Collected here are 8 sheets that contain magnesium together with their mean nearest-neighbour distance, layer spacing and energy above the bulk, as calculated in MACE with MACE-MPA-0+D3(BJ).

| crystal | form | mean nearest-neighbour distance (Å) | layer spacing (Å) | energy above the bulk (J/m²) |
|---|---|---|---|---|
| Mg4I5Br3 | 2 layers | 2.79 | 6.76 | 0.20 |
| CaMg2I6 | 2 layers | 2.95 | 6.87 | 0.21 |
| MgCl2 | 4 layers | 2.51 | 5.84 | 0.21 |
| MgI2 | 3 layers | 2.92 | 6.85 | 0.22 |
| MgCdCl4 | 3 layers | 2.54 | 5.75 | 0.22 |
| Mg2ZnCl6 | 2 layers | 2.49 | 5.72 | 0.23 |
| MgIn2Se4 | 2 layers | 2.58 | 13.34 | 0.28 |
| MgPbO2 | 4 layers | 2.10 | 4.22 | 0.44 |

The mean nearest-neighbour distance ranges from 2.10 Å for MgPbO2 up to 2.95 Å for CaMg2I6. Crystals with a larger mean nearest-neighbour distance tend to have a larger layer spacing as well. MgI2 and MgIn2Se4 provide a counterexample. The mean nearest-neighbour distance of MgI2 is larger (2.92 Å against 2.58 Å), but the layer spacing of MgI2 is smaller (6.85 Å against 13.34 Å).